Calculated density of states near the Fermi level and formation energy of crystals that contain tungsten

Calculations with r2SCAN+rVV10 in the unnamed plane-wave code give the density of states near the Fermi level and formation energy of the 16 crystals that contain tungsten collected in the table.

| crystal | structure | DOS within 0.2 eV of the Fermi level (states/eV per atom) | formation energy (eV/atom) |
|---|---|---|---|
| HfWSe4 | P3m1 | 0.27 | -0.86 |
| ZrWTe2S2 | P-6m2 | 0.56 | -0.72 |
| PtWSe4 | P3m1 | 0.18 | -0.33 |
| ReWS6 | P4/m | 0.33 | -0.30 |
| WSnSe4 | P3m1 | 0.25 | -0.29 |
| Ti2InW | P4/mmm | 0.58 | -0.23 |
| WMoN2 | P3m1 | 0.62 | -0.22 |
| Ti2NiW | P4/mmm | 0.85 | -0.19 |
| Ir4W | I4/m | 0.78 | -0.19 |
| Ta3WMo2 | P4/mmm | 0.70 | -0.17 |
| RhW | P4/mmm | 0.44 | -0.16 |
| NbWMo2 | Cmm2 | 0.44 | -0.05 |
| Ru4W | I4/m | 0.96 | 0.06 |
| Cu8W | I4/mmm | 0.44 | 0.21 |
| Au4W | I4/m | 0.89 | 0.44 |
| NiW2 | fluorite | 1.18 | 0.87 |

- On the whole, the formation energy is higher where the density of states near the Fermi level is higher, though the tendency is not without exceptions.
- Not every pair fits, however. For Ti2NiW and Cu8W the density of states near the Fermi level is 0.85 states/eV per atom and 0.44 states/eV per atom, and the formation energy is -0.19 eV/atom and 0.21 eV/atom, so the higher density of states near the Fermi level here goes with the lower formation energy.
- A similar departure is seen with WMoN2 and RhW. The density of states near the Fermi level of WMoN2 is higher than that of RhW, 0.62 states/eV per atom against 0.44 states/eV per atom, but its formation energy, -0.22 eV/atom, is lower than that of RhW, which is -0.16 eV/atom.
- The highest density of states near the Fermi level in the table belongs to NiW2, at 1.18 states/eV per atom, and the lowest to PtWSe4, at 0.18 states/eV per atom.